# Crystals that contain selenium: minimum direct gaps

For 8 crystals that contain selenium, we calculated minimum direct gaps with r2SCAN in VASP 6.6.1. The results are in the table. The structures were relaxed beforehand with rev-vdW-DF2. Mean atomic masses come from the formulas, not from the calculations.

| crystal | mean atomic mass (u) | minimum direct gap (eV) |
|---|---|---|
| Cd4Se3S (Pmm2) | 89.83 | 1.0 |
| WMoTe3Se (P3m1) | 123.59 | 0.7 |
| W2Mo2Te7Se (Pm) | 127.65 | 0.9 |
| ZrSeS (P-3m1) | 67.42 | 1.5 |
| PbSeO3 (P2_1/m) | 66.83 | 3.3 |
| ZnSn7Se8 (Cm) | 95.51 | 0.6 |
| MoSe2 (P6_3/mmc) | 84.63 | 1.5 |
| Sc2Ge2Se5 (P-3m1) | 70.00 | 1.0 |

- A larger minimum direct gap tends to go with a lower mean atomic mass.
- The trend fails for W2Mo2Te7Se and ZnSn7Se8. W2Mo2Te7Se has the larger minimum direct gap of the two, 0.9 eV against 0.6 eV. Still, its mean atomic mass is higher, at 127.65 u against 95.51 u.
- Of all crystals here, PbSeO3 has the largest minimum direct gap (3.3 eV) and ZnSn7Se8 the smallest minimum direct gap (0.6 eV).